**Calculated values of minimum optical phonon frequency, formation energy and mean nearest-neighbour distance for crystals that contain lead**

The following table contains calculated minimum optical phonon frequency, formation energy and mean nearest-neighbour distance for 16 crystals that contain lead. The calculations were done with PET-OMat-S in UPET 0.3.1.

| crystal | structure | min. optical phonon at Γ (cm⁻¹) | formation energy (eV/atom) | mean nearest-neighbour distance (Å) |
|---|---|---|---|---|
| Ti2Fe4PbC | R-3m | -293.3 | 0.311 | 2.15 |
| CsLiPb2Cl6 | P4/mmm | -179.5 | -1.470 | 3.05 |
| Sn4PbTe2S3 | R3m | -44.7 | -0.381 | 3.01 |
| SnPbTeS | Pmmn | -42.2 | -0.397 | 2.99 |
| SiPb3 | P6_3mc | 11.3 | 0.400 | 2.80 |
| Si2Ge3Pb2C | Amm2 | 15.4 | 0.329 | 2.27 |
| Pt6Si2Pb | P-6 | 20.4 | -0.396 | 2.53 |
| Si5Pb3 | Pmm2 | 21.7 | 0.342 | 2.50 |
| Y2MnFePb2 | P-4m2 | 26.8 | -0.150 | 2.94 |
| CdW6PbSe6 | P-6 | 32.1 | -0.172 | 2.75 |
| Sn2PbTe2Se | P3m1 | 32.7 | -0.381 | 3.09 |
| Li2Pb | cubic Laves | 53.4 | -0.169 | 2.99 |
| Zr10Pb7 | P-31m | 56.5 | -0.271 | 2.96 |
| Si7PbC8 | P3m1 | 56.8 | 0.072 | 1.91 |
| Ru4Ge3Pb | R3 | 83.4 | 0.020 | 2.52 |
| Si4PbC5 | Cm | 123.4 | 0.160 | 1.92 |

In general, the mean nearest-neighbour distance is smaller where the formation energy is higher, though not in every case. For SiPb3 and Si7PbC8, the trend is reversed: SiPb3 has the higher formation energy of the two (0.400 eV/atom and 0.072 eV/atom), but the mean nearest-neighbour distance of SiPb3 (2.80 Å) is larger than that of Si7PbC8 (1.91 Å). A similar departure occurs for Li2Pb relative to Pt6Si2Pb: the formation energy is higher for Li2Pb (-0.169 eV/atom versus -0.396 eV/atom), but the mean nearest-neighbour distance is larger for Li2Pb (2.99 Å versus 2.53 Å). The lowest formation energy in this set is that of CsLiPb2Cl6 (-1.470 eV/atom), and the highest is that of SiPb3 (0.400 eV/atom).

Negative entries in the phonon table stand for imaginary frequencies. Where one appears, I take it to mean that the structure is not stable as given.